We calculated the electron affinity, ionisation energy and minimum direct gap of 8 sheets that contain silicon with HSE06@PBE, using GPAW 26.7.0. The results are collected in the table. The crystal structures had been relaxed with PBE+D3(BJ) before these calculations.

```
crystal,form,electron affinity (eV),ionisation energy (eV),minimum direct gap (eV)
Hg2SiO4,single layer,3.5,7.98,4.6
SiS2,2 layers,2.9,7.17,4.4
Si2CO2,3 layers,4.0,7.94,4.1
SiGeP2,single layer,3.6,6.04,2.5
SiP,2 layers,3.7,5.79,2.2
SiSn3S8,single layer,5.1,7.15,2.1
SiGe2P3,2 layers,3.8,5.25,1.6
SiGe5P6,2 layers,3.9,5.21,1.5
```

In most cases, the crystals with a larger minimum direct gap are also those with a higher ionisation energy. One exception is SiS2. Its minimum direct gap is larger than that of Si2CO2 (4.4 eV against 4.1 eV), and still its ionisation energy, at 7.17 eV, is lower than that of Si2CO2, at 7.94 eV. Averaged over the 4 crystals that contain phosphorus, the minimum direct gap is 2.0 eV. The remaining crystals give a mean of 3.8 eV.